## Table of band gap, electron affinity and ionisation energy for films with (100) faces

Here are 8 films with (100) faces with their band gap, electron affinity and ionisation energy. Every value comes from an HSE06 calculation run in VASP 6.6.1. The atomic positions and cell shapes come from an earlier relaxation with r2SCAN.

```json
[
  {"crystal": "ScTaO4(100)", "crystal structure": "I-4m2", "film": "5.9 Å", "band gap (eV)": 3.6, "electron affinity (eV)": 3.657, "ionisation energy (eV)": 7.2},
  {"crystal": "Al4GaSb5(100)", "crystal structure": "Imm2", "film": "4.4 Å", "band gap (eV)": 2.0, "electron affinity (eV)": 3.519, "ionisation energy (eV)": 5.6},
  {"crystal": "In2CuAsSe2(100)", "crystal structure": "I-4m2", "film": "4.2 Å", "band gap (eV)": 1.4, "electron affinity (eV)": 3.980, "ionisation energy (eV)": 5.4},
  {"crystal": "In3As2P(100)", "crystal structure": "Imm2", "film": "6.4 Å", "band gap (eV)": 1.1, "electron affinity (eV)": 4.278, "ionisation energy (eV)": 5.4},
  {"crystal": "GaInAs2(100)", "crystal structure": "Pmn2_1", "film": "16.5 Å", "band gap (eV)": 1.4, "electron affinity (eV)": 3.887, "ionisation energy (eV)": 5.3},
  {"crystal": "GaIn2Sb3(100)", "crystal structure": "Imm2", "film": "4.5 Å", "band gap (eV)": 1.7, "electron affinity (eV)": 3.547, "ionisation energy (eV)": 5.2},
  {"crystal": "Ga2AgAsSe2(100)", "crystal structure": "I-4m2", "film": "8.0 Å", "band gap (eV)": 0.4, "electron affinity (eV)": 4.379, "ionisation energy (eV)": 4.8},
  {"crystal": "YScN2(100)", "crystal structure": "P4/nmm", "film": "10.1 Å", "band gap (eV)": 1.5, "electron affinity (eV)": 2.050, "ionisation energy (eV)": 3.6}
]
```

No crystal in the table exceeds the band gap of ScTaO4(100), at 3.6 eV, and none falls below that of Ga2AgAsSe2(100), at 0.4 eV. Crystals with a larger band gap tend to have a smaller electron affinity, though not in every case. The trend does not hold for ScTaO4(100) and YScN2(100). With 3.6 eV against 1.5 eV, ScTaO4(100) is the one whose band gap is larger, but its electron affinity is larger (3.657 eV against 2.050 eV). Averaged over the 4 crystals that contain arsenic, the band gap is 1.1 eV. Averaged over all the others, it is 2.2 eV.